Table of calculated ionisation energy and minimum direct gap for films that contain oxygen

The following table summarizes the ionisation energy and minimum direct gap calculated for 7 films that contain oxygen, where every calculation used HSEsol in VASP 6.6.1. The crystal structures used in these calculations had previously been relaxed at the HSE06 level.

| crystal | crystal structure | film | ionisation energy (eV) | minimum direct gap (eV) |
|---|---|---|---|---|
| KTlO(010) | C2/m | 7.2 Å | 4.059 | 2.1 |
| TaNO(100) | P2_1/c | 4.9 Å | 7.428 | 2.2 |
| SnO2(101) | rutile | 13.3 Å | 8.354 | 2.2 |
| Mg2ZnCdO4(11-20) | P3m1 | 6.7 Å | 6.489 | 3.0 |
| NbAlO4(010) | P2_12_12 | 9.9 Å | 7.693 | 3.9 |
| GaSiO3(11-20) | P-31m | 7.0 Å | 8.187 | 4.6 |
| SiO2(110) | rutile | 8.9 Å | 9.032 | 5.6 |

The minimum direct gap ranges from 2.1 eV for KTlO(010) to 5.6 eV for SiO2(110). The minimum direct gap and the ionisation energy tend to increase together, so that crystals whose minimum direct gap is larger mostly show a higher ionisation energy. For NbAlO4(010) and SnO2(101) the tendency does not hold. With 3.9 eV, the minimum direct gap of NbAlO4(010) is larger than the 2.2 eV of SnO2(101), yet its ionisation energy, 7.693 eV, is lower than 8.354 eV.